## Notes on density and mean nearest-neighbour distance of crystals that contain niobium

Below are the density and mean nearest-neighbour distance for 12 crystals that contain niobium. All values are my own calculations, done with PBEsol in the unnamed code. These are calculated results only. They do not show whether all the crystals can be made, and some have never existed except on paper.

```
crystal       structure  density (g/cm³)  mean nearest-neighbour distance (Å)
KNbO3              Amm2            4.654                                2.075
LiNb2AgN3F3          C2            5.151                                1.939
YNbO4            I4_1/a            5.609                                1.948
Nb2V2Si4As3P       I4mm            6.181                                2.528
Nb4O5          P4_2/nmc            7.153                                2.085
HfTi2Nb3C6         C2/m            7.965                                2.178
NbAs            WC type            8.134                                2.608
NbGe              P2_13            8.290                                2.588
Nb3Sn             Pm-3n            9.075                                2.707
TiTa2NbCo8          R3m           11.141                                2.447
HfTa2Nb2C5         C2/m           11.666                                2.223
Ta4Nb              I4/m           15.372                                2.821
```

Ta4Nb has the highest density in the table, 15.372 g/cm³, and KNbO3 has the lowest density, 4.654 g/cm³. On the whole, the mean nearest-neighbour distance is larger where the density is higher. HfTa2Nb2C5 and NbAs go against this. HfTa2Nb2C5 has the higher density of the two, 11.666 g/cm³ compared with 8.134 g/cm³, but its mean nearest-neighbour distance, 2.223 Å, is smaller than the 2.608 Å of NbAs. The 3 crystals that contain tantalum have a mean density of 12.726 g/cm³, the others one of 6.912 g/cm³.